Crystals of space group Amm2: minimum direct gap and formation energy

The table lists 12 crystals of space group Amm2 with their minimum direct gap and formation energy, calculated with LDA in Quantum ESPRESSO 7.5. The mean atomic mass requires no calculation beyond the formula.

| crystal | minimum direct gap (eV) | mean atomic mass (u) | formation energy (eV/atom) |
|---|---|---|---|
| Mg2HfPbO6 | 1.163 | 53.0 | -2.2979 |
| GeSnO3 | 2.779 | 47.9 | -1.5356 |
| In4AsP3 | 0.262 | 78.4 | -0.2069 |
| SnPbO3 | 2.494 | 74.8 | -1.6919 |
| LiYS2O8 | 5.184 | 24.0 | -2.4160 |
| Al4AsP3 | 1.281 | 34.5 | -0.5651 |
| Hf3TiO8 | 2.871 | 59.3 | -3.7499 |
| YAuS2O8 | 2.659 | 39.8 | -1.9055 |
| SnSiO3 | 2.386 | 39.0 | -1.5098 |
| SrZrO3 | 3.691 | 45.4 | -3.6343 |
| YCuS2O8 | 2.633 | 28.7 | -2.0488 |
| BaZr2PbO6 | 3.748 | 62.3 | -3.2328 |

Crystals with a higher formation energy mostly have a smaller minimum direct gap. GeSnO3 and Mg2HfPbO6 run against this. GeSnO3 has the higher formation energy (-1.5356 eV/atom against -2.2979 eV/atom), but its minimum direct gap, 2.779 eV, is larger than the 1.163 eV of Mg2HfPbO6. The minimum direct gap ranges from 0.262 eV for In4AsP3 to 5.184 eV for LiYS2O8.

It is not shown by these calculations that all of the crystals can be made. Some exist only on paper.